For 9 crystals that contain ruthenium, the table gives electron mean free path at 300 K, volume per atom, longitudinal speed of sound and electron–phonon coupling constant. The values come from PBEsol calculations that I run in the unnamed code.

| crystal | structure | electron mean free path at 300 K (nm) | volume per atom (Å³) | longitudinal speed of sound (km/s) | electron–phonon coupling λ |
|---|---|---|---|---|---|
| Al6Ru | R-3 | 12.6 | 14.895 | 7.16 | 0.29 |
| Zr2RuN | P6_3/mmc | 6.7 | 14.767 | 6.17 | 0.58 |
| Al2RuMo5 | P-4m2 | 6.0 | 14.685 | 6.76 | 0.39 |
| GaAgPtRu | F-43m | 4.5 | 14.667 | 4.49 | 0.40 |
| TiRu | CsCl type | 34.1 | 14.130 | 6.68 | 0.14 |
| NbAl2Ru3 | P4/mmm | 14.5 | 14.027 | 6.57 | 0.22 |
| Al3CuRu2 | Cmmm | 14.1 | 13.041 | 6.66 | 0.31 |
| Al2CuRu3 | P-3m1 | 3.3 | 12.946 | 6.42 | 0.50 |
| NiRu5 | P-6m2 | 6.0 | 12.935 | 6.78 | 0.43 |

Of all the crystals here, Al6Ru comes out with the largest volume per atom (14.895 Å³), while NiRu5 has the smallest (12.935 Å³). In this table, the volume per atom does not follow the electron mean free path at 300 K in any clear way.